## A table of density, entropy at 298 K and mean nearest-neighbour distance for crystals of space group R-3m

In this section we turn to 9 crystals of space group R-3m, whose density, entropy at 298 K and mean nearest-neighbour distance were calculated with PET-OMAD-S using UPET and are set out in the table below. Unlike the other columns, the mean atomic mass requires no calculation of this kind, since it is fixed by the formula alone.

```json
[
  {"crystal": "LuZr2B6", "density (g/cm³)": 7.615, "entropy at 298 K (J/(K·mol of atoms))": 14.44, "mean nearest-neighbour distance (Å)": 2.06, "mean atomic mass (u)": 46.92},
  {"crystal": "CsBiSe2", "density (g/cm³)": 6.281, "entropy at 298 K (J/(K·mol of atoms))": 50.09, "mean nearest-neighbour distance (Å)": 3.10, "mean atomic mass (u)": 124.96},
  {"crystal": "KYO2", "density (g/cm³)": 4.232, "entropy at 298 K (J/(K·mol of atoms))": 24.26, "mean nearest-neighbour distance (Å)": 2.41, "mean atomic mass (u)": 40.00},
  {"crystal": "NaYS2", "density (g/cm³)": 3.308, "entropy at 298 K (J/(K·mol of atoms))": 30.69, "mean nearest-neighbour distance (Å)": 2.77, "mean atomic mass (u)": 44.00},
  {"crystal": "Ca2BrN", "density (g/cm³)": 3.655, "entropy at 298 K (J/(K·mol of atoms))": 28.92, "mean nearest-neighbour distance (Å)": 2.59, "mean atomic mass (u)": 43.52},
  {"crystal": "TlSbTe2", "density (g/cm³)": 7.492, "entropy at 298 K (J/(K·mol of atoms))": 52.91, "mean nearest-neighbour distance (Å)": 3.13, "mean atomic mass (u)": 145.34},
  {"crystal": "GaAgO2", "density (g/cm³)": 7.294, "entropy at 298 K (J/(K·mol of atoms))": 22.46, "mean nearest-neighbour distance (Å)": 2.02, "mean atomic mass (u)": 52.40},
  {"crystal": "Ti2NbB6", "density (g/cm³)": 5.432, "entropy at 298 K (J/(K·mol of atoms))": 10.46, "mean nearest-neighbour distance (Å)": 1.96, "mean atomic mass (u)": 28.17},
  {"crystal": "KLuS2", "density (g/cm³)": 4.798, "entropy at 298 K (J/(K·mol of atoms))": 37.34, "mean nearest-neighbour distance (Å)": 2.80, "mean atomic mass (u)": 69.55}
]
```

A tendency can be seen between the two properties, in that a higher entropy at 298 K usually comes with a larger mean nearest-neighbour distance. Compare GaAgO2 and LuZr2B6. Although the entropy at 298 K of GaAgO2 is higher (22.46 J/(K·mol of atoms) against 14.44 J/(K·mol of atoms)), its mean nearest-neighbour distance (2.02 Å) is smaller than the 2.06 Å of LuZr2B6.